We calculated surface energy and mean nearest-neighbour distance for 8 films that contain sodium. All values come from PET-OMat-S calculations carried out in UPET.

| crystal | crystal structure | film | surface energy (J/m²) | mean nearest-neighbour distance (Å) |
|---|---|---|---|---|
| NaPN2(110) | I-42d | 7.0 Å | 1.364 | 1.800 |
| Na2TaNbO6(11-20) | R-3 | 11.0 Å | 0.801 | 1.987 |
| NaFeAs(100) | P4/nmm | 9.7 Å | 0.696 | 2.545 |
| Na2Se(110) | antifluorite | 14.5 Å | 0.319 | 2.915 |
| NaHg2(10-10) | P6/mmm | 13.4 Å | 0.316 | 3.152 |
| Cs2NaInCl6(110) | Fm-3m | 7.4 Å | 0.155 | 2.773 |
| NaCoF4(010) | Cmmm | 7.1 Å | 0.152 | 1.975 |
| Na2MnN2(11-20) | P-3m1 | 8.9 Å | -0.206 | 2.010 |

The mean nearest-neighbour distance and the surface energy vary largely independently of one another across the table.